Crystals that contain chlorine: formation energy, volume per atom, minimum direct gap and effective electron mass

For 11 crystals that contain chlorine, the formation energy, volume per atom, minimum direct gap and effective electron mass given below were obtained from r2SCAN+rVV10 calculations carried out in the unnamed code.

```
crystal      structure  formation energy (eV/atom)  volume per atom (Å³)  minimum direct gap (eV)  electron mass (mₑ)
C4S3Cl4            P-1                      -0.024                  20.4                    2.032                 2.0
TeH5C9ClO          P-1                      -0.085                  11.9                    1.027                 2.8
LiBiBr2Cl2        Cmmm                      -1.396                  28.3                    3.286                 0.6
Cs2Pb2I3Cl3      P-4m2                      -1.546                  43.1                    1.941                 0.4
K2PtCl4         P4/mmm                      -1.614                  28.0                    2.118                 0.8
Ba2SiN2Cl2        C2/m                      -1.658                  25.8                    3.432                 0.5
RbKAl2Cl8         Cmmm                      -1.932                  25.8                    4.439                 0.5
Cs2TiBr3Cl3        R3m                      -2.104                  31.3                    1.965                 2.5
Sc2Cl3F3         P-6m2                      -2.784                  15.6                    2.494                 1.5
Ba5Br8Cl2         P4/n                      -2.812                  34.3                    4.848                 0.7
Lu2Cl3F3         P-6m2                      -3.056                  16.1                    4.976                 1.0
```

Minimum direct gap and formation energy are negatively correlated in this set: crystals whose minimum direct gap is larger mostly have a lower formation energy. This does not apply to every pair. LiBiBr2Cl2 has a larger minimum direct gap than Cs2TiBr3Cl3 (3.286 eV and 1.965 eV) and nevertheless a higher formation energy (-1.396 eV/atom and -2.104 eV/atom).